The table lists the band gaps of 6 crystals of space group P-6, calculated with HSEsol in VASP. A prior relaxation with PBE provided the crystal structures for these calculations. The column for mean atomic mass is derived from the formula alone.

| crystal | band gap (eV) | mean atomic mass (u) |
|---|---|---|
| V3In3N8 | 0.92 | 44 |
| Sc3CuTeSeS3 | 1.76 | 56 |
| CaMgGeSe3 | 0.00 | 62 |
| CaZnGeSe3 | 0.00 | 69 |
| CaCdGeSe3 | 0.00 | 77 |
| CaHgGeSe3 | 1.14 | 92 |

No clear tendency links the mean atomic mass of these crystals to their band gap. Some of these crystals exist only on paper, and calculations of this kind do not establish whether all of them can be made.